What follows is a table of lattice parameter a and density for 14 crystals of space group P3m1 that contain carbon, computed with PBEsol in GPAW.

```
crystal,a (Å),density (g/cm³)
TaSi3SnC3,3.1572,6.3
HfNbCN,3.1023,11.0
WMoSiC,2.9612,10.7
Si11C,3.7307,2.4
HfSi5SnC5,3.1562,5.3
Zr3Al2W3C4,3.1245,9.5
Hf4PtSnC4,3.5952,10.4
Nb2Si4Ge3C3,3.6465,4.7
Si5Sn3C4,3.3068,4.7
NbWMoC3,3.0855,10.7
TaSi5C6,3.1199,5.0
TiTaC,3.0553,10.1
Ta3Ga2Mo3C4,3.0614,11.3
ZrAl2W3C2,3.0623,10.8
```

As a rough guide, the crystals whose density is higher are mostly the ones whose lattice parameter a is smaller. The tendency does not hold for Hf4PtSnC4 and TaSi5C6. Although Hf4PtSnC4 has a higher density (10.4 g/cm³ against 5.0 g/cm³), its lattice parameter a (3.5952 Å) is larger than that of TaSi5C6 (3.1199 Å).

Another pair that does not fit is HfNbCN and TiTaC. Although HfNbCN has the higher density, at 11.0 g/cm³ versus 10.1 g/cm³, its lattice parameter a is larger: 3.1023 Å against 3.0553 Å for TiTaC. The 3 crystals that contain molybdenum have a mean lattice parameter a of 3.0360 Å, the others one of 3.2779 Å.